Below are density of states near the Fermi level, maximum atomic spin moment and degree of spin polarisation near the Fermi level of 14 crystals that contain iron, calculated with PBE using GPAW. Unlike the other columns, the mean atomic mass needs no calculation beyond the formula.

```json
[
  {"crystal": "FeGe", "structure": "zinc blende", "DOS within 0.2 eV of the Fermi level (states/eV per atom)": 1.8, "mean atomic mass (u)": 64.24, "max. spin moment of an atom (μB)": 2.14, "degree of spin polarisation (%)": 71},
  {"crystal": "FePt5", "structure": "P-3m1", "DOS within 0.2 eV of the Fermi level (states/eV per atom)": 1.3, "mean atomic mass (u)": 171.87, "max. spin moment of an atom (μB)": 2.96, "degree of spin polarisation (%)": 3},
  {"crystal": "MnFeCo5Pt", "structure": "Pmmm", "DOS within 0.2 eV of the Fermi level (states/eV per atom)": 1.2, "mean atomic mass (u)": 75.07, "max. spin moment of an atom (μB)": 2.92, "degree of spin polarisation (%)": 38},
  {"crystal": "Fe2Co", "structure": "Cmme", "DOS within 0.2 eV of the Fermi level (states/eV per atom)": 1.0, "mean atomic mass (u)": 56.87, "max. spin moment of an atom (μB)": 2.53, "degree of spin polarisation (%)": 30},
  {"crystal": "FeBiTe3", "structure": "cubic perovskite", "DOS within 0.2 eV of the Fermi level (states/eV per atom)": 1.0, "mean atomic mass (u)": 129.53, "max. spin moment of an atom (μB)": 2.30, "degree of spin polarisation (%)": 31},
  {"crystal": "Fe7Ni", "structure": "Cmmm", "DOS within 0.2 eV of the Fermi level (states/eV per atom)": 1.0, "mean atomic mass (u)": 56.20, "max. spin moment of an atom (μB)": 2.48, "degree of spin polarisation (%)": 16},
  {"crystal": "Fe4Ni", "structure": "C2/m", "DOS within 0.2 eV of the Fermi level (states/eV per atom)": 1.0, "mean atomic mass (u)": 56.41, "max. spin moment of an atom (μB)": 2.55, "degree of spin polarisation (%)": 37},
  {"crystal": "Mn2FeSnC", "structure": "P4/mmm", "DOS within 0.2 eV of the Fermi level (states/eV per atom)": 0.9, "mean atomic mass (u)": 59.29, "max. spin moment of an atom (μB)": 1.33, "degree of spin polarisation (%)": 8},
  {"crystal": "FeNi", "structure": "C2/m", "DOS within 0.2 eV of the Fermi level (states/eV per atom)": 0.9, "mean atomic mass (u)": 57.27, "max. spin moment of an atom (μB)": 2.64, "degree of spin polarisation (%)": 62},
  {"crystal": "FeNi", "structure": "P2/m", "DOS within 0.2 eV of the Fermi level (states/eV per atom)": 0.8, "mean atomic mass (u)": 57.27, "max. spin moment of an atom (μB)": 2.64, "degree of spin polarisation (%)": 58},
  {"crystal": "MnFeNi2", "structure": "I-4m2", "DOS within 0.2 eV of the Fermi level (states/eV per atom)": 0.8, "mean atomic mass (u)": 57.04, "max. spin moment of an atom (μB)": 3.13, "degree of spin polarisation (%)": 27},
  {"crystal": "Fe2Co2Ni3Pt", "structure": "Pmm2", "DOS within 0.2 eV of the Fermi level (states/eV per atom)": 0.7, "mean atomic mass (u)": 75.09, "max. spin moment of an atom (μB)": 2.91, "degree of spin polarisation (%)": 56},
  {"crystal": "Fe3Co2Pd", "structure": "P4/mmm", "DOS within 0.2 eV of the Fermi level (states/eV per atom)": 0.7, "mean atomic mass (u)": 65.30, "max. spin moment of an atom (μB)": 2.89, "degree of spin polarisation (%)": 56},
  {"crystal": "MnFe2Pd3", "structure": "P2/m", "DOS within 0.2 eV of the Fermi level (states/eV per atom)": 0.6, "mean atomic mass (u)": 80.98, "max. spin moment of an atom (μB)": 3.66, "degree of spin polarisation (%)": 51}
]
```

Across these crystals, knowing the density of states near the Fermi level says little about the degree of spin polarisation near the Fermi level. Degree of spin polarisation near the Fermi level ranges from 3 % for FePt5 up to 71 % for FeGe.